**Screening sheets that contain sulfur by mean nearest-neighbour distance, energy above the bulk and layer spacing**

Here we give the mean nearest-neighbour distance, energy above the bulk and layer spacing for 10 sheets that contain sulfur. These are calculated values, obtained with MACE-MPA-0+D3(BJ) in MACE 0.3.16.

```
crystal,form,mean nearest-neighbour distance (Å),energy above the bulk (J/m²),layer spacing (Å)
HfSn4S10,2 layers,2.5669,0.366,5.57
HfPtS4,2 layers,2.4431,0.555,5.61
PtSnSe2S2,2 layers,2.4768,0.504,5.66
ZrS2,4 layers,2.5617,0.418,5.79
MnReS4,2 layers,2.2810,0.551,5.86
HfPtSe2S2,2 layers,2.4776,0.581,6.02
MoS2,5 layers,2.4093,0.598,6.10
Sb4Se5S,2 layers,2.6468,0.468,6.14
Mo3Te2S4,2 layers,2.4767,0.549,6.45
ZnAl2S4,2 layers,2.2795,0.637,11.70
```

On the whole, the larger the mean nearest-neighbour distance, the lower the energy above the bulk. The rule does not hold for every pair. Although HfPtSe2S2 has the larger mean nearest-neighbour distance (2.4776 Å, compared with 2.2810 Å for MnReS4), its energy above the bulk of 0.581 J/m² is higher than the 0.551 J/m² of MnReS4. Of all the crystals in the table, Sb4Se5S has the largest mean nearest-neighbour distance (2.6468 Å) and ZnAl2S4 has the smallest mean nearest-neighbour distance (2.2795 Å).